# Results for crystals that contain copper: elastic constant C13 and bulk modulus

The table below lists the elastic constant C13 and bulk modulus of 9 crystals that contain copper, all calculated with MACE-MPA-0 in MACE 0.3.16.

| crystal | structure | C13 (GPa) | bulk modulus (GPa) |
|---|---|---|---|
| CuIr2 | I4/mcm | 238.74 | 284.47 |
| ZnCu3S4 | P3m1 | 48.50 | 72.93 |
| NbCu5 | R-3c | 98.02 | 150.35 |
| Al3Cu3Ir2 | P-6m2 | 77.23 | 154.57 |
| CoCu3 | R-3m | 74.36 | 139.20 |
| Al3Cu4 | R-3m | 72.39 | 104.18 |
| YCuSeO | R3m | 38.17 | 76.44 |
| CoCuRu | P3m1 | 107.66 | 194.66 |
| Al2Ga2Cu7 | P-6m2 | 48.78 | 110.59 |

- In terms of elastic constant C13, YCuSeO sits at the low end with 38.17 GPa and CuIr2 at the high end with 238.74 GPa.
- On the whole, the elastic constant C13 and the bulk modulus go up together: a higher elastic constant C13 tends to come with a higher bulk modulus.
- The trend breaks for ZnCu3S4 and YCuSeO. ZnCu3S4 has an elastic constant C13 of 48.50 GPa and YCuSeO one of 38.17 GPa, yet the bulk modulus is 72.93 GPa for ZnCu3S4 and 76.44 GPa for YCuSeO, so lower for ZnCu3S4.